**Calculated band gaps for crystals of space group Cmmm that contain oxygen**

The table lists band gaps for 9 crystals of space group Cmmm that contain oxygen, calculated at the HSE06 level with VASP. The geometries were relaxed with PBE prior to these calculations. The mean atomic mass needs no calculation of the crystal and is derived from the formula alone.

```
crystal   mean atomic mass (u)  band gap (eV)
TiSnO4                   38.43           3.19
ZrHfO4                   55.62           5.22
ZrSnO4                   45.66           3.67
ZrGeO4                   37.98           2.95
TiWO4                    49.28           0.00
TaAsO4                   53.31           1.92
VWO4                     49.80           0.00
ZrSiO4                   30.55           3.03
HfV2MoO8                 42.03           0.00
```

Going down the group in ZrSiO4 3.03 eV, ZrGeO4 2.95 eV, ZrSnO4 3.67 eV, the band gap changes direction along the way. Knowing the band gap of a crystal here says little about its mean atomic mass.